Crystals that contain titanium: c-axis Drude plasma energy, elastic constant C12 and basal-plane product of resistivity and mean free path

Using the unnamed code with r2SCAN, the c-axis Drude plasma energy, elastic constant C12 and basal-plane product of resistivity and mean free path were calculated for 11 crystals that contain titanium. The table shows the results.

| crystal | structure | c-axis Drude plasma energy (eV) | C12 (GPa) | basal-plane product of resistivity and mean free path (×10⁻¹⁶ Ω m²) |
|---|---|---|---|---|
| TiAl2Cu | P-6m2 | 1.78 | 71.1 | 11.31 |
| TiCuAg | P3m1 | 3.18 | 86.1 | 7.90 |
| TiAlIr | I4mm | 3.91 | 97.4 | 15.58 |
| Ti2VC2N | I4mm | 3.92 | 171.7 | 8.17 |
| Ti2NbC2N | I4mm | 5.21 | 172.8 | 8.46 |
| HfTiB2 | P4/mmm | 7.21 | 174.9 | 6.69 |
| TiNbSi | P3m1 | 3.62 | 78.2 | 10.10 |
| Hf2TiC2N | P3m1 | 4.07 | 126.2 | 12.77 |
| TiAl2Ag | P4/mmm | 5.21 | 80.1 | 16.81 |
| TiIr2W | P4/mmm | 6.22 | 137.6 | 7.32 |
| TiNb2C3 | P-3m1 | 6.26 | 146.6 | 9.45 |

On the whole, the elastic constant C12 is higher where the c-axis Drude plasma energy is higher. Compare TiAl2Ag with Ti2VC2N. The c-axis Drude plasma energy of TiAl2Ag is higher (5.21 eV against 3.92 eV), while its elastic constant C12 is lower (80.1 GPa against 171.7 GPa).

For the elastic constant C12, the extremes are HfTiB2 at 174.9 GPa and TiAl2Cu at 71.1 GPa. Splitting the table, the 3 crystals that contain aluminium give a mean elastic constant C12 of 82.9 GPa and the remaining ones 136.8 GPa. With almost equal c-axis Drude plasma energy, 3.91 eV for TiAlIr and 3.92 eV for Ti2VC2N, the two crystals still differ clearly in elastic constant C12, 97.4 GPa against 171.7 GPa.